Below are density of states near the Fermi level and work function for 7 films with (001) faces. The values were computed with PBE, using Quantum ESPRESSO 7.5. Structures: relaxed with PBEsol prior to these calculations.

```json
[
  {"crystal": "Ni(001)", "crystal structure": "fcc", "film": "5.2 Å", "DOS within 0.2 eV of the Fermi level (states/eV per atom)": 1.585, "work function (eV)": 4.92},
  {"crystal": "VNi2(001)", "crystal structure": "Immm", "film": "7.5 Å", "DOS within 0.2 eV of the Fermi level (states/eV per atom)": 1.414, "work function (eV)": 4.92},
  {"crystal": "Fe(001)", "crystal structure": "fcc", "film": "6.8 Å", "DOS within 0.2 eV of the Fermi level (states/eV per atom)": 0.966, "work function (eV)": 4.83},
  {"crystal": "Ta(001)", "crystal structure": "bcc", "film": "9.8 Å", "DOS within 0.2 eV of the Fermi level (states/eV per atom)": 0.824, "work function (eV)": 3.80},
  {"crystal": "MoB(001)", "crystal structure": "Cmcm", "film": "6.1 Å", "DOS within 0.2 eV of the Fermi level (states/eV per atom)": 0.667, "work function (eV)": 4.30},
  {"crystal": "TiSi2(001)", "crystal structure": "Fddd", "film": "10.6 Å", "DOS within 0.2 eV of the Fermi level (states/eV per atom)": 0.582, "work function (eV)": 3.74},
  {"crystal": "Cu(001)", "crystal structure": "fcc", "film": "5.3 Å", "DOS within 0.2 eV of the Fermi level (states/eV per atom)": 0.320, "work function (eV)": 4.65}
]
```

As a tendency, density of states near the Fermi level is higher in crystals whose work function is larger. Compare Cu(001) and Ta(001): work function 4.65 eV against 3.80 eV, density of states near the Fermi level 0.320 states/eV per atom against 0.824 states/eV per atom. Here the larger work function comes with a density of states near the Fermi level that is lower.